## Computed mean nearest-neighbour distance, density and formation energy for crystals of space group P-6m2

Using PBE in VASP, we computed the mean nearest-neighbour distance, density and formation energy of 7 crystals of space group P-6m2. The table summarizes what came out.

```json
[
  {"crystal": "CaMg4Sc", "mean nearest-neighbour distance (Å)": 3.1283, "density (g/cm³)": 1.963, "formation energy (eV/atom)": -0.029},
  {"crystal": "Ca4Cd4AsP3Cl4", "mean nearest-neighbour distance (Å)": 2.6786, "density (g/cm³)": 3.395, "formation energy (eV/atom)": -1.054},
  {"crystal": "Ta3Cu5", "mean nearest-neighbour distance (Å)": 2.4910, "density (g/cm³)": 11.878, "formation energy (eV/atom)": 0.375},
  {"crystal": "W5MoN6", "mean nearest-neighbour distance (Å)": 2.1900, "density (g/cm³)": 14.686, "formation energy (eV/atom)": -0.133},
  {"crystal": "YSc2BiO6", "mean nearest-neighbour distance (Å)": 2.1341, "density (g/cm³)": 5.592, "formation energy (eV/atom)": -2.927},
  {"crystal": "Ti3CrN4", "mean nearest-neighbour distance (Å)": 2.1045, "density (g/cm³)": 5.528, "formation energy (eV/atom)": -1.149},
  {"crystal": "MgVCu2O4", "mean nearest-neighbour distance (Å)": 1.9387, "density (g/cm³)": 4.718, "formation energy (eV/atom)": -1.425}
]
```

The formation energy spans a range from -2.927 eV/atom for YSc2BiO6 up to 0.375 eV/atom for Ta3Cu5. Sorting by mean nearest-neighbour distance and by formation energy gives broadly similar orders, since crystals with a larger mean nearest-neighbour distance tend to have a higher formation energy. CaMg4Sc and Ta3Cu5 go against this tendency. The mean nearest-neighbour distance of CaMg4Sc (3.1283 Å) is larger than that of Ta3Cu5 (2.4910 Å), yet its formation energy (-0.029 eV/atom) is lower than the formation energy of Ta3Cu5 (0.375 eV/atom).